For 8 crystals of space group P-6m2, the maximum zone-centre phonon frequency without LO shift and bulk modulus were calculated with PBEsol using the unnamed code. The results are given in the table.

| crystal | max. phonon at Γ, no LO shift (cm⁻¹) | bulk modulus (GPa) |
|---|---|---|
| Y5GaN6 | 724.22 | 137 |
| Ta4NbP5 | 408.58 | 212 |
| V2CN | 708.87 | 273 |
| K2ZnCdSb2 | 174.09 | 25 |
| K2ZnCdP2 | 329.05 | 36 |
| K2ZnCdBi2 | 161.73 | 21 |
| TaAlMoC | 671.13 | 202 |
| AlWC2 | 721.54 | 248 |

With 273 GPa, the bulk modulus of V2CN is the highest in the set. With 21 GPa, that of K2ZnCdBi2 is the lowest. Crystals with a higher maximum zone-centre phonon frequency without LO shift tend to have a higher bulk modulus, although not without exception. Compared with Ta4NbP5, Y5GaN6 has a higher maximum zone-centre phonon frequency without LO shift (724.22 cm⁻¹ against 408.58 cm⁻¹) and nevertheless a lower bulk modulus (137 GPa against 212 GPa). Averaged over the 3 crystals that contain potassium, the bulk modulus is 27 GPa, while the other crystals give a mean of 214 GPa. Y5GaN6 and AlWC2 have nearly the same maximum zone-centre phonon frequency without LO shift (724.22 cm⁻¹ and 721.54 cm⁻¹) but clearly different values of bulk modulus (137 GPa and 248 GPa). Whether each of these crystals can be made is not determined by these calculations, and some are known only on paper.